Minimum direct gap, volume per atom and effective electron mass across crystals that contain zirconium, computed values

Each of the 7 crystals that contain zirconium in the table was calculated with rVV10 in the unnamed code, and the columns give the minimum direct gap, volume per atom and effective electron mass that came out.

```
crystal    structure  minimum direct gap (eV)  volume per atom (Å³)  electron mass (mₑ)
ZrPtS4          C2/m                    0.688                  21.4                0.39
ZrPtS4          P2/m                    0.834                  21.1                0.42
ZrPt3S8        P-3m1                    0.737                  20.4                0.51
ZrSn3S8        P-3m1                    1.352                  23.5                0.54
Sr2ZrHfO6       Amm2                    3.857                  14.5                0.59
ZrHfS4         P-3m1                    1.410                  22.9                0.80
ZrTiP2Cl2         Pm                    1.569                  22.6                1.55
```

Sorted from the largest effective electron mass to the smallest effective electron mass, the list starts with ZrTiP2Cl2 at 1.55 mₑ and ends with ZrPtS4 (C2/m) at 0.39 mₑ. Most crystals with a larger minimum direct gap also show a larger effective electron mass, but this holds as a tendency rather than a rule. The tendency does not hold for ZrPtS4 (P2/m) and ZrPt3S8. The minimum direct gap of ZrPtS4 (P2/m) is larger, 0.834 eV compared with 0.737 eV, but its effective electron mass, 0.42 mₑ, is smaller than that of ZrPt3S8, 0.51 mₑ. The mean effective electron mass is 0.44 mₑ among the 3 crystals that contain platinum and 0.87 mₑ among the rest.